Table of maximum gap near the Fermi level and distance to the site's neighbours for point defects in crystals that contain sulfur

We calculated the maximum gap near the Fermi level and distance to the site's neighbours of 13 point defects in crystals that contain sulfur. The method was PBE, and the program was GPAW 26.7.0. The results are in the table.

```
crystal      crystal structure                                              defect  max. gap near the Fermi level (eV)  mean distance to neighbours (Å)
Cu3AsS4                 Pmn2_1                           P-doped, cell of 32 atoms                                0.48                            2.127
MoS2                         –                   Re-doped, sheet, cell of 36 atoms                                1.40                            2.389
Ge2SeS                       –                                        25% P, sheet                                0.88                            2.506
WS2                          –                                     7.14% As, sheet                                1.64                            2.577
ZnS                     P6_3mc  6.25% Cl, +2.4% biaxial strain in the (0001) plane                                1.80                            2.602
MoTeS                        –                   Br-doped, sheet, cell of 36 atoms                                0.93                            2.674
Al2Ga2Se3S3                 P1                                            16.7% Cl                                1.04                            2.721
Mg3B2S6                   Pnnm                                            8.33% Sb                                1.51                            2.736
CdHgTeS                   Pmm2                          Bi-doped, cell of 32 atoms                                0.28                            2.898
Zn3Se2S                 P6_3mc                                               25% I                                0.61                            2.907
Sn3SeS5                      –                                        20% I, sheet                                1.23                            3.120
KS                       P-62m                                            5.56% Br                                1.65                            3.188
CaBiS2F                      –                                     12.5% Br, sheet                                0.21                            3.300
```

No clear pattern connected distance to the site's neighbours with maximum gap near the Fermi level among these crystals. The largest maximum gap near the Fermi level belonged to ZnS with 6.25% Cl. It came to 1.80 eV. The smallest belonged to CaBiS2F with 12.5% Br, at 0.21 eV.